Results for crystals of space group P2/m that contain molybdenum: formation energy, density, maximum zone-centre phonon frequency without LO shift and shear modulus

The values of formation energy, density, maximum zone-centre phonon frequency without LO shift and shear modulus shown here for 10 crystals of space group P2/m that contain molybdenum were obtained from calculations with PET-MAD-S 1.6, run in UPET.

| crystal | formation energy (eV/atom) | density (g/cm³) | max. phonon at Γ, no LO shift (cm⁻¹) | shear modulus (GPa) |
|---|---|---|---|---|
| Ti2NbMoC4 | -0.72 | 6.591 | 681 | 154.4 |
| VMo3N4 | -0.69 | 8.440 | 576 | 174.9 |
| ZrHfMo2N4 | -1.07 | 9.709 | 563 | 169.1 |
| Zr2TiMoN4 | -1.52 | 7.274 | 560 | 127.4 |
| TaMo3N4 | -0.68 | 10.672 | 543 | 164.5 |
| W3MoSi8 | -0.35 | 9.067 | 442 | 174.5 |
| AgMo3 | 0.45 | 10.273 | 254 | 76.1 |
| WMo3 | 0.00 | 12.337 | 221 | 104.2 |
| TaMo5 | -0.06 | 11.367 | 217 | 94.3 |
| TaNbMo2 | -0.07 | 11.528 | 202 | 64.6 |

In maximum zone-centre phonon frequency without LO shift, the table spans from TaNbMo2, at 202 cm⁻¹, up to Ti2NbMoC4, at 681 cm⁻¹. In most pairs of crystals, the one with the higher density has the lower maximum zone-centre phonon frequency without LO shift. The tendency does not hold for VMo3N4 and Zr2TiMoN4. Although the density of VMo3N4 is higher (8.440 g/cm³ compared with 7.274 g/cm³), its maximum zone-centre phonon frequency without LO shift of 576 cm⁻¹ is higher than the 560 cm⁻¹ of Zr2TiMoN4. Of the crystals in the table, 4 contain nitrogen. Their mean maximum zone-centre phonon frequency without LO shift is 560 cm⁻¹, against 336 cm⁻¹ for the others.